Below you'll find the change in volume per atom and distance to the site's neighbours of 13 point defects in crystals that contain indium. Everything was calculated in UPET 0.3.1 at the PET-MAD-S 1.6 level.

<table>
<tr><th>crystal</th><th>crystal structure</th><th>defect</th><th>change in volume (%)</th><th>mean distance to neighbours (Å)</th></tr>
<tr><td>Al2GaInO6</td><td>R3</td><td>25% Si</td><td>-1.0</td><td>1.8331</td></tr>
<tr><td>Al7InP4N4</td><td>Cm</td><td>14.3% Ge</td><td>0.8</td><td>1.9526</td></tr>
<tr><td>Al3Ga2InN6</td><td>Pm</td><td>As-doped, cell of 24 atoms</td><td>6.6</td><td>2.2885</td></tr>
<tr><td>GaInAsN</td><td>R3m</td><td>Cd-doped, cell of 28 atoms</td><td>0.0</td><td>2.3548</td></tr>
<tr><td>GaInAs2</td><td>Cm</td><td>25% Ge</td><td>1.1</td><td>2.4940</td></tr>
<tr><td>BaSrIn2O5</td><td>Cc</td><td>Y-doped, cell of 36 atoms</td><td>-1.8</td><td>2.5405</td></tr>
<tr><td>In3AgP2Te2</td><td>P-4m2</td><td>25% Ge</td><td>1.3</td><td>2.5998</td></tr>
<tr><td>GaIn3Sb4</td><td>Cm</td><td>12.5% S</td><td>-2.5</td><td>2.6703</td></tr>
<tr><td>In2SbP</td><td>P-4m2</td><td>25% Sn</td><td>2.3</td><td>2.7228</td></tr>
<tr><td>Li2InAg</td><td>F-43m</td><td>Cu-doped, cell of 32 atoms</td><td>-1.5</td><td>2.7421</td></tr>
<tr><td>Al3GaIn2Sb6</td><td>Cm</td><td>5.56% Te</td><td>0.3</td><td>2.8564</td></tr>
<tr><td>Ca4In4SbAs3</td><td>R3m</td><td>Si-doped, cell of 48 atoms</td><td>-0.9</td><td>2.9693</td></tr>
<tr><td>In4Te3</td><td>R-3m</td><td>Sb-doped, cell of 28 atoms</td><td>1.2</td><td>3.1163</td></tr>
</table>

As far as this table goes, change in volume per atom and distance to the site's neighbours look unrelated. Of all the crystals listed, As-doped Al3Ga2InN6 comes out with the largest change in volume per atom, 6.6 %, while GaIn3Sb4 with 12.5% S has the smallest, -2.5 %. Averaged over the 3 crystals that contain nitrogen, change in volume per atom comes to 2.5 %. For all the others it's -0.2 %.